### Results: change in volume per atom and substitution energy for point defects in crystals that contain boron

The table below lists the change in volume per atom and substitution energy of 9 point defects in crystals that contain boron, which I calculated with r2SCAN in the unnamed plane-wave code.

| crystal | crystal structure | defect | change in volume (%) | substitution energy (eV) |
|---|---|---|---|---|
| WB3 | R-3m | Al-doped, cell of 32 atoms | 3.52 | 3.8 |
| CaPdBN | P4/nmm | Ba-doped, cell of 64 atoms | 1.43 | 1.2 |
| CuBSe2 | I-42d | Cl-doped, cell of 32 atoms | 1.36 | 0.9 |
| ScB2 | P6/mmm | Lu-doped, cell of 54 atoms | 0.61 | 0.5 |
| TiNbB2 | Amm2 | Mg-doped, cell of 28 atoms | 0.60 | 2.7 |
| NaPt3B | P6/mmm | Ga-doped, cell of 30 atoms | 0.23 | 0.3 |
| TiB2 | P6/mmm | V-doped, cell of 24 atoms | -1.19 | 1.1 |
| CaB3C3 | R3m | Zr-doped, cell of 28 atoms | -2.03 | -0.6 |
| LaBC | I4mm | Lu-doped, cell of 24 atoms | -3.00 | -0.2 |

As a rule in this table, a larger change in volume per atom goes together with a higher substitution energy. An exception is Cl-doped CuBSe2: its change in volume per atom is larger than that of Mg-doped TiNbB2 (1.36 % against 0.60 %), yet its substitution energy is lower (0.9 eV against 2.7 eV). The change in volume per atom ranges from -3.00 % for Lu-doped LaBC to 3.52 % for Al-doped WB3. Lu-doped ScB2 and Mg-doped TiNbB2 have nearly the same change in volume per atom (0.61 % and 0.60 %) but clearly different substitution energies: 0.5 eV and 2.7 eV. Defect energies are for neutral defects, with atoms exchanged with the pure elements.